**Computed maximum zone-centre phonon frequency without LO shift and elastic constant C12 of crystals that contain scandium**

The maximum zone-centre phonon frequency without LO shift and elastic constant C12 in the following table are calculated values. They were obtained with PBEsol in the unnamed code for 7 crystals that contain scandium.

```
crystal    structure  max. phonon at Γ, no LO shift (cm⁻¹)  C12 (GPa)
LaLuSc2O6         R3                                 655.4        139
ScGaAu        P6_3mc                                 252.2        111
Ca2ScBiO6        R-3                                 670.8        110
Sc6Al2O        Fm-3m                                 456.3         59
ScAlGa2O6         R3                                 675.9        173
LaSc2S4Cl     P4/mmm                                 337.8         63
Sc2GaAg       P4/mmm                                 240.9         33
```

Of all crystals in the table, ScAlGa2O6 has the highest maximum zone-centre phonon frequency without LO shift (675.9 cm⁻¹), and Sc2GaAg has the lowest maximum zone-centre phonon frequency without LO shift (240.9 cm⁻¹). As a tendency, a crystal with a higher elastic constant C12 also has a higher maximum zone-centre phonon frequency without LO shift. ScGaAu and Sc6Al2O go against this tendency. The elastic constant C12 is 111 GPa for ScGaAu and 59 GPa for Sc6Al2O, so it is higher for ScGaAu, but the maximum zone-centre phonon frequency without LO shift of ScGaAu is lower: 252.2 cm⁻¹ compared with 456.3 cm⁻¹. If you split the table into the 4 crystals that contain oxygen and the rest, the mean maximum zone-centre phonon frequency without LO shift is 614.6 cm⁻¹ for the first group and 277.0 cm⁻¹ for the second. ScGaAu and Ca2ScBiO6 have nearly the same elastic constant C12 (111 GPa and 110 GPa), but their maximum zone-centre phonon frequency without LO shift differs clearly: 252.2 cm⁻¹ against 670.8 cm⁻¹.